# Comparing crystals of space group Cm by volume per atom, minimum optical phonon frequency and Young's modulus

The table below lists the volume per atom, minimum optical phonon frequency and Young's modulus of 19 crystals of space group Cm, all calculated with PET-MAD-S 1.6+D3(BJ) in UPET.

```
crystal       volume per atom (Å³)  min. optical phonon at Γ (cm⁻¹)  Young's modulus (GPa)
AlB5PN5                       11.6                            38.98                 135.91
Sb6Te4Se4S                    29.4                            42.46                  45.92
Mo3Se2S4                      18.8                           110.55                  82.01
YAlGaN3                       12.7                           138.13                 197.24
PtSn3Se2S6                    22.5                            28.15                  61.42
Bi2Sb2Te5Se                   33.0                            36.55                  40.29
Ca2Mg4Bi3P                    27.3                            47.08                  64.99
Bi2Sb2Te3S3                   29.5                            33.07                  42.59
Al2Ga3InSb6                   29.6                            39.79                  66.19
BiSbTe3                       34.0                            36.09                  39.55
WMoTeS3                       19.7                           108.89                  81.10
In3TeSeS                      30.6                            34.71                  34.57
SnPI                          30.8                            25.51                  32.87
In2BiSbTe6                    32.1                            34.69                  34.82
Bi2Sb4Te7Se2                  32.2                            36.81                  40.79
Sc2GaIn3N6                    11.5                            69.05                 282.23
Zn2BeHg3Se6                   24.6                            10.90                  54.55
Ga5InTe6                      31.1                            42.72                  38.85
In3SbAsP                      29.0                            48.37                  63.64
```

A higher Young's modulus tends to go with a higher minimum optical phonon frequency in this table. One pair that breaks the pattern is PtSn3Se2S6 and Ga5InTe6. Although PtSn3Se2S6 has a higher Young's modulus (61.42 GPa, compared with 38.85 GPa for Ga5InTe6), its minimum optical phonon frequency is lower (28.15 cm⁻¹, compared with 42.72 cm⁻¹). Another pair that goes against the trend is AlB5PN5 and In3SbAsP. Although AlB5PN5 has a higher Young's modulus (135.91 GPa, against 63.64 GPa for In3SbAsP), its minimum optical phonon frequency is lower: 38.98 cm⁻¹ as opposed to 48.37 cm⁻¹. For minimum optical phonon frequency, YAlGaN3 sits at the upper end of the table with 138.13 cm⁻¹ and Zn2BeHg3Se6 at the lower end with 10.90 cm⁻¹.